Overview of Young's modulus and density in crystals of the Cu3Au type

This page collects the Young's modulus and density of 9 crystals of the Cu3Au type, as calculated with LDA in Quantum ESPRESSO 7.5. The mean atomic mass is not a calculated result. It follows directly from the chemical formula. The densities are from LDA, which usually gives slightly smaller volumes than measured and hence slightly higher densities.

| crystal | Young's modulus (GPa) | density (g/cm³) | mean atomic mass (u) |
|---|---|---|---|
| NiMo3 | 250 | 10.5 | 86.6 |
| AgMo3 | 273 | 10.9 | 98.9 |
| Mg3Sb | 52 | 3.8 | 48.7 |
| AgAu3 | 90 | 17.7 | 174.7 |
| SrLa3 | 39 | 5.9 | 126.1 |
| TiIr3 | 492 | 18.8 | 156.1 |
| ScPd3 | 205 | 10.2 | 91.1 |
| NbIr3 | 571 | 19.3 | 167.4 |
| ScPt3 | 302 | 17.4 | 157.5 |

NbIr3 has the highest Young's modulus in the table, at 571 GPa, while SrLa3 has the lowest Young's modulus, at 39 GPa. There is a general tendency here: where the density is higher, the Young's modulus is usually higher as well. This does not hold for AgAu3 and NiMo3. The density of AgAu3 is higher (17.7 g/cm³ against 10.5 g/cm³), but its Young's modulus of 90 GPa is lower than the 250 GPa of NiMo3.